Data set: crystals of space group P1 that contain tungsten and their longitudinal speed of sound, lattice parameter c and Poisson's ratio

The longitudinal speed of sound, lattice parameter c and Poisson's ratio of 7 crystals of space group P1 that contain tungsten are given below. These values come from calculations with PET-OMat-S in UPET.

<table>
<tr><th>crystal</th><th>longitudinal speed of sound (km/s)</th><th>c (Å)</th><th>Poisson's ratio</th></tr>
<tr><td>WMo3O12</td><td>4.2</td><td>7.7185</td><td>0.195</td></tr>
<tr><td>Li2CuWMoO8</td><td>5.0</td><td>5.9449</td><td>0.258</td></tr>
<tr><td>Zr3WO8</td><td>6.8</td><td>5.3635</td><td>0.304</td></tr>
<tr><td>Zn5CdW2N8</td><td>5.3</td><td>6.6512</td><td>0.315</td></tr>
<tr><td>CrW4MoN6</td><td>6.3</td><td>6.3643</td><td>0.329</td></tr>
<tr><td>ZnCd5W2N8</td><td>4.7</td><td>7.0382</td><td>0.345</td></tr>
<tr><td>TaNb2W3</td><td>4.6</td><td>7.0850</td><td>0.367</td></tr>
</table>

Look at the column for the lattice parameter c. Its largest entry, 7.7185 Å, is that of WMo3O12. Its smallest entry, 5.3635 Å, is that of Zr3WO8. Compare any two crystals in the table. In most cases, the one with the higher longitudinal speed of sound has the smaller lattice parameter c. An exception to the trend: Zn5CdW2N8 has a higher longitudinal speed of sound than Li2CuWMoO8 (5.3 km/s against 5.0 km/s), but a larger lattice parameter c (6.6512 Å against 5.9449 Å).